Here the change in volume per atom and distance to the site's neighbours of 6 copper-doped crystals that contain nitrogen are shown. Each value was calculated in the unnamed plane-wave code, with HSE06 as the method.

```
crystal   crystal structure                      defect  change in volume (%)  mean distance to neighbours (Å)
NbN                 WC type  Cu-doped, cell of 36 atoms                  −0.5                           2.3141
Si2N2O               Cmc2_1  Cu-doped, cell of 40 atoms                   1.3                           1.8588
HfN               rock salt  Cu-doped, cell of 54 atoms                  −0.1                           2.3303
Ge3N4                P6_3/m  Cu-doped, cell of 42 atoms                   0.7                           1.8905
MoN                  P6_3mc  Cu-doped, cell of 32 atoms                   0.0                           2.2090
Ba2ZnAsN             P2_1/m  Cu-doped, cell of 40 atoms                  −0.3                           1.9045
```

As a rule, crystals with a larger distance to the site's neighbours are seen to have a smaller change in volume per atom, although there are exceptions. Not all crystals follow the trend, as Cu-doped HfN and Cu-doped NbN show. The distance to the site's neighbours is larger for Cu-doped HfN (2.3303 Å versus 2.3141 Å), but the change in volume per atom of Cu-doped HfN, −0.1 %, is larger than that of Cu-doped NbN, −0.5 %. If Cu-doped Ge3N4 is compared with Cu-doped Ba2ZnAsN, almost equal values of distance to the site's neighbours are found, 1.8905 Å and 1.9045 Å. The change in volume per atom is clearly different, though: 0.7 % and −0.3 %.